### Band gaps across crystals that contain zinc

We calculate the band gaps of 8 crystals that contain zinc with LDA in GPAW and collect the values in the table below. All structures were relaxed with PBE before these calculations. The mean atomic mass is not a result of the calculations but follows from the formula.

| crystal | structure | band gap (eV) | mean atomic mass (u) |
|---|---|---|---|
| Mg3ZnO4 | P-6m2 | 2.26 | 25.29 |
| ZrTiZn2O6 | R3 | 3.21 | 36.58 |
| ZnP2 | P2_1/c | 0.63 | 42.44 |
| Zn2GaNi | P4/mmm | 0.00 | 64.79 |
| MgZn3Se4 | Pm-3m | 0.00 | 67.04 |
| Zn2PbAsP | P4mm | 0.00 | 88.77 |
| ZnCdTeSe | Pm | 0.33 | 96.09 |
| Zn2PdPt | P4/mmm | 0.00 | 108.06 |

A higher mean atomic mass tends to go with a smaller band gap. ZnCdTeSe and Zn2GaNi go against this tendency: ZnCdTeSe has the higher mean atomic mass (96.09 u against 64.79 u), yet its band gap is larger (0.33 eV against 0.00 eV).